# Crystals of space group P2_1 that contain germanium and their calculated density of states near the Fermi level, lattice parameter b, formation energy and volume per atom

Calculated values of the density of states near the Fermi level, lattice parameter b, formation energy and volume per atom are reported for 7 crystals of space group P2_1 that contain germanium. VASP was used throughout, with r2SCAN as the method.

```
crystal   DOS within 0.2 eV of the Fermi level (states/eV per atom)   b (Å)  formation energy (eV/atom)  volume per atom (Å³)
Ni2SiGe                                                       0.334  4.5175                     -0.2133                11.953
PdRuSiGe                                                      0.132  4.7646                     -0.4020                13.968
IrRuSiGe                                                      0.663  4.8500                     -0.3799                14.294
RuMoGe2                                                       0.626  4.8821                     -0.1493                14.810
IrMoGe2                                                       0.604  4.8408                     -0.1410                15.196
WMoGe2                                                        0.625  4.9700                      0.0361                15.374
Pd2SiGe                                                       0.268  4.6387                     -0.3119                15.595
```

The lattice parameter b ranges from 4.5175 Å for Ni2SiGe to 4.9700 Å for WMoGe2. A tendency for the lattice parameter b to be larger in crystals whose density of states near the Fermi level is higher can be seen in the table. An exception is found for Ni2SiGe and PdRuSiGe. The density of states near the Fermi level of Ni2SiGe is higher (0.334 states/eV per atom against 0.132 states/eV per atom), yet its lattice parameter b is smaller (4.5175 Å against 4.7646 Å). Likewise, IrRuSiGe has a higher density of states near the Fermi level than WMoGe2 (0.663 states/eV per atom and 0.625 states/eV per atom, respectively), yet the lattice parameter b of IrRuSiGe is smaller (4.8500 Å compared with 4.9700 Å). The mean lattice parameter b amounts to 4.8976 Å for the 3 crystals that contain molybdenum and to 4.6927 Å for the others.